Band gaps for crystals that contain potassium

Calculated band gaps of 7 crystals that contain potassium are given below. Method: r2SCAN. Program: VASP 6.6.1. Before these calculations, all structures had been relaxed with PBEsol. The column of mean atomic mass follows directly from each formula.

| crystal | band gap (eV) | mean atomic mass (u) |
|---|---|---|
| CsKPb2Br6 (P4/mmm) | 1.9 | 106.6 |
| KSbO3 (R-3) | 3.4 | 41.8 |
| KNaSe (half-Heusler) | 2.6 | 47.0 |
| K3TaNb2O9 (P4/mmm) | 2.0 | 41.9 |
| Rb2KCrF6 (Fm-3m) | 3.6 | 37.6 |
| RbKY2Cd2As4 (Cm) | 1.1 | 82.7 |
| RbKNb2O6 (Amm2) | 2.0 | 40.6 |

The largest band gap belongs to Rb2KCrF6, at 3.6 eV. The smallest belongs to RbKY2Cd2As4, at 1.1 eV. As a tendency, band gap is smaller in crystals whose mean atomic mass is higher. The tendency does not hold for KNaSe and RbKNb2O6. Although the mean atomic mass of KNaSe (47.0 u) is higher than that of RbKNb2O6 (40.6 u), its band gap (2.6 eV) is larger than that of RbKNb2O6 (2.0 eV). KSbO3 and K3TaNb2O9 have nearly the same mean atomic mass (41.8 u and 41.9 u) but clearly different band gaps (3.4 eV and 2.0 eV).